## Crystals of three elements: calculated band gaps

The table lists 13 crystals of three elements with their band gaps, calculated with DD-RSH-CAM in VASP. A relaxation with r2SCAN preceded these calculations and fixed the structures. The mean atomic mass needs no calculation beyond the formula itself.

| crystal | structure | mean atomic mass (u) | band gap (eV) |
|---|---|---|---|
| AlCuTe2 | I-42d | 86.4 | 2.425 |
| MoPbO4 | I4_1/a | 61.2 | 4.532 |
| MgGeAs2 | I-42d | 61.7 | 1.524 |
| Ca2SeS | R-3m | 47.8 | 3.692 |
| Ge2N2O | Cmc2_1 | 37.9 | 5.750 |
| AgGaS2 | P3m1 | 60.4 | 2.019 |
| SrCa2Sb2 | P-3m1 | 82.3 | 1.870 |
| MgSiP2 | I-42d | 28.6 | 2.144 |
| NbInO4 | P2/c | 45.3 | 5.746 |
| KNbO3 | R3m | 36.0 | 4.681 |
| Li9SbAs2 | Immm | 27.8 | 1.659 |
| B5SbAs4 | R3m | 47.5 | 1.366 |
| Al5InP6 | C222 | 36.3 | 2.544 |

In this table, the mean atomic mass and the band gap show no clear relation. The 4 crystals that contain oxygen have a mean band gap of 5.177 eV, the others one of 2.138 eV.